**Table of crystals of space group Pmn2_1 with their volume per atom and formation energy**

Here are 10 crystals of space group Pmn2_1 with their volume per atom and formation energy. The values come from PBEsol calculations run in the unnamed code. Mean atomic mass is just worked out from the formula, so it isn't a computed result like the other columns.

```
crystal    volume per atom (Å³)  formation energy (eV/atom)  mean atomic mass (u)
ScTiO3                     9.62                      -3.241                    28
GaInSb2                   31.49                      -0.085                   107
Li2CdSiO4                 10.96                      -2.237                    27
Ni3RuSiGe                 11.68                      -0.452                    63
Pt2SiGe                   15.53                      -0.617                   123
Cu2BiSbS4                 20.56                      -0.313                    73
ScGaO3                    11.01                      -2.543                    33
LaTaO4                    24.02                      -3.075                    64
TaNbO4                    11.68                      -2.634                    56
V2CoRuGe2                 13.31                      -0.284                    68
```

The largest volume per atom here belongs to GaInSb2, at 31.49 Å³. The smallest volume per atom belongs to ScTiO3, at 9.62 Å³. As a rule, a higher mean atomic mass goes along with a larger volume per atom in this table, though it doesn't hold for every pair. Pt2SiGe and LaTaO4 go against it. The mean atomic mass of Pt2SiGe is higher than that of LaTaO4 (123 u and 64 u), but the volume per atom of Pt2SiGe is smaller: 15.53 Å³ compared with 24.02 Å³. Ni3RuSiGe and LaTaO4 are practically tied on mean atomic mass (63 u vs. 64 u), while the volume per atom differs clearly (11.68 Å³ vs. 24.02 Å³).